Overview of formation energy, density of states near the Fermi level and maximum atomic spin moment in crystals that contain cobalt

The values of formation energy, density of states near the Fermi level and maximum atomic spin moment shown here for 14 crystals that contain cobalt come from PBE calculations carried out in the unnamed code.

| crystal | structure | formation energy (eV/atom) | DOS within 0.2 eV of the Fermi level (states/eV per atom) | max. spin moment of an atom (μB) |
|---|---|---|---|---|
| BaLaCo2O6 | P4/mmm | −1.94 | 0.8 | 1.71 |
| Al2CoPt | Heusler | −0.76 | 0.3 | 1.02 |
| CoNiPd2O4 | C2/m | −0.75 | 0.4 | 0.73 |
| MnAl2Co | P4/mmm | −0.43 | 0.4 | 2.25 |
| MnFeCo2Ni4 | Pmm2 | −0.05 | 1.0 | 3.06 |
| CoNiPdPt | Pmmm | −0.02 | 1.4 | 2.02 |
| Co9Rh | Amm2 | 0.01 | 0.9 | 1.77 |
| CoPd | P3m1 | 0.07 | 1.0 | 2.04 |
| Co3Ir | R-3m | 0.08 | 1.3 | 1.83 |
| CoW2Si | F-43m | 0.13 | 0.5 | 0.85 |
| Co2Cu | P2/m | 0.13 | 1.1 | 1.74 |
| Co8CN | Fm-3m | 0.14 | 1.4 | 2.01 |
| CoPdPtRu | Pmmm | 0.15 | 1.4 | 1.91 |
| CoMo | CsCl type | 0.26 | 1.4 | 1.58 |

Broadly speaking, crystals whose formation energy is higher mostly have a higher density of states near the Fermi level too. Comparing CoW2Si and CoNiPdPt shows an exception. The formation energy is higher for CoW2Si (0.13 eV/atom) than for CoNiPdPt (−0.02 eV/atom). The density of states near the Fermi level, however, is lower for CoW2Si (0.5 states/eV per atom) than for CoNiPdPt (1.4 states/eV per atom).